The table below lists the calculated minimum direct gap, effective hole mass, lattice parameter a and effective electron mass of 6 crystals with the rock-salt structure that contain bromine, obtained with r2SCAN in GPAW 26.7.0.

\begin{tabular}{lrrrr}
\hline
crystal & minimum direct gap (eV) & hole mass (mₑ) & a (Å) & electron mass (mₑ) \\
\hline
RbBr & 4.89 & 1.530 & 6.92 & 0.4 \\
KBr & 5.08 & 1.410 & 6.60 & 0.4 \\
NaBr & 4.98 & 1.056 & 5.95 & 0.3 \\
AgBr & 3.19 & 0.578 & 5.79 & 0.2 \\
LiBr & 5.84 & 0.926 & 5.50 & 0.4 \\
CuBr & 1.77 & 0.699 & 5.37 & 0.3 \\
\hline
\end{tabular}

At one end of the range sits RbBr, with a lattice parameter a of 6.92 Å. At the other end is CuBr, with 5.37 Å. Broadly, crystals with a larger effective hole mass also tend to have a larger lattice parameter a. Not every crystal follows this pattern. Compare LiBr and AgBr, whose effective hole mass values are 0.926 mₑ and 0.578 mₑ, respectively. Although the effective hole mass of LiBr is larger, its lattice parameter a (5.50 Å) is smaller than that of AgBr (5.79 Å).